Data on electron affinity and minimum direct gap for films with (11-20) faces

Listed below are 14 films with (11-20) faces with their electron affinity and minimum direct gap, all calculated with PBE+D3(BJ) in VASP 6.6.1. Before the calculations, each structure was relaxed with PBE.

```
crystal,crystal structure,film,electron affinity (eV),minimum direct gap (eV)
Cs2O(11-20),R-3m,12.8 Å,1.494,0.60
CaAl2SiPb(11-20),P3m1,4.3 Å,3.508,0.77
Al2O3(11-20),R-3c,4.8 Å,3.762,2.92
AlGa2As3(11-20),P3m1,8.1 Å,3.990,1.31
MgCdSe2(11-20),P3m1,8.6 Å,4.008,2.06
MgZn2O3(11-20),P3m1,9.8 Å,4.049,1.63
CdZnS2(11-20),R3m,8.0 Å,4.076,1.97
Cd2TeSe(11-20),P3m1,9.1 Å,4.102,1.48
Cd2SeS(11-20),P3m1,6.4 Å,4.113,1.83
MgZnO2(11-20),R-3m,4.6 Å,4.119,0.26
Ge2SnPb(11-20),R3m,4.5 Å,4.120,0.81
ZnHgSeS(11-20),P3m1,6.2 Å,4.297,1.60
SnGeSiC(11-20),P3m1,7.5 Å,4.383,0.16
AlBAs2(11-20),R3m,9.3 Å,4.488,0.86
```

AlBAs2(11-20) has the largest electron affinity in the table, at 4.488 eV, and Cs2O(11-20) the smallest, at 1.494 eV. Sorted by electron affinity, the crystals fall in no recognizable order of minimum direct gap.